For 10 crystals that contain indium, the table gives the density, formation energy and bulk modulus that WC calculations in SIESTA yield.

| crystal | structure | density (g/cm³) | formation energy (eV/atom) | bulk modulus (GPa) |
|---|---|---|---|---|
| In2SbP | P-4m2 | 5.24 | -0.0925 | 52 |
| AlIn2SbAs2 | Imm2 | 5.07 | -0.2235 | 55 |
| In6SbAs2P3 | P31m | 5.18 | -0.1475 | 58 |
| Al3In | Cmmm | 4.33 | 0.1398 | 61 |
| InAgS2 | I-42d | 4.92 | -0.4805 | 66 |
| CaIn2C2 | P2/m | 5.43 | 0.8412 | 78 |
| InN | wurtzite | 6.74 | -0.1634 | 122 |
| InCu2Ag | P4/mmm | 9.52 | 0.0541 | 123 |
| InAu2 | P6_3/mmc | 15.09 | -0.1010 | 138 |
| ScInN2 | P4/mmm | 6.43 | -1.0892 | 189 |

The lowest density belongs to Al3In (4.33 g/cm³), the highest density to InAu2 (15.09 g/cm³). As a rule, the bulk modulus is higher where the density is higher. Compare In2SbP with Al3In: the density is 5.24 g/cm³ for In2SbP and 4.33 g/cm³ for Al3In, while the bulk modulus is 52 GPa and 61 GPa. So the crystal with the higher density here has the lower bulk modulus.